## Outward shift of the neighbours and defect formation energy of point defects in crystals that contain tungsten

Each row is one of 9 point defects in crystals that contain tungsten, with its calculated outward shift of the neighbours and defect formation energy. The method was SevenNet-0+D3(BJ), and the program was SevenNet 0.13.0.

| crystal | crystal structure | defect | mean outward shift of neighbours (Å) | defect formation energy (eV) |
|---|---|---|---|---|
| WMoTe2Se2 | P3m1 | Te-on-Se antisite (next to 3 Mo), cell of 24 atoms | 0.1 | 0.504 |
| WMoTe2S2 | P3m1 | Mo-on-W antisite, cell of 24 atoms | 0.0 | -0.274 |
| W2Mo2Se3S5 | Pm | Mo-on-W antisite (next to 4 S and 2 Se), cell of 24 atoms | 0.0 | -0.154 |
| WSe2 | P6_3/mmc | Se vacancy, cell of 23 atoms | 0.0 | 2.185 |
| WMoSe4 | P-6m2 | Se vacancy (next to 3 Mo), cell of 23 atoms | -0.1 | 2.979 |
| W2Mo2SeS7 | Cm | W vacancy (next to 4 S and 2 Se), cell of 23 atoms | -0.1 | 4.628 |
| W3MoSe5S3 | P3m1 | S vacancy (site 2 of 3), cell of 35 atoms | -0.1 | 3.471 |
| W2Se3S | P3m1 | S vacancy, cell of 23 atoms | -0.1 | 3.596 |
| W4Se3S5 | Cm | W vacancy (site 1 of 4), cell of 23 atoms | -0.1 | 3.615 |

The defect formation energy of the W vacancy in W2Mo2SeS7 is the highest here, at 4.628 eV. That of the Mo-on-W antisite in WMoTe2S2 is the lowest, at -0.274 eV. Where the outward shift of the neighbours is larger, the defect formation energy is mostly lower. Exceptions exist. Take the Te-on-Se antisite in WMoTe2Se2: its outward shift of the neighbours, 0.1 Å, is larger than that of the Mo-on-W antisite in WMoTe2S2, 0.0 Å. Yet its defect formation energy, 0.504 eV, is higher than that of the Mo-on-W antisite in WMoTe2S2, -0.274 eV. The energies are for neutral defects, with atoms exchanged with the pure elements.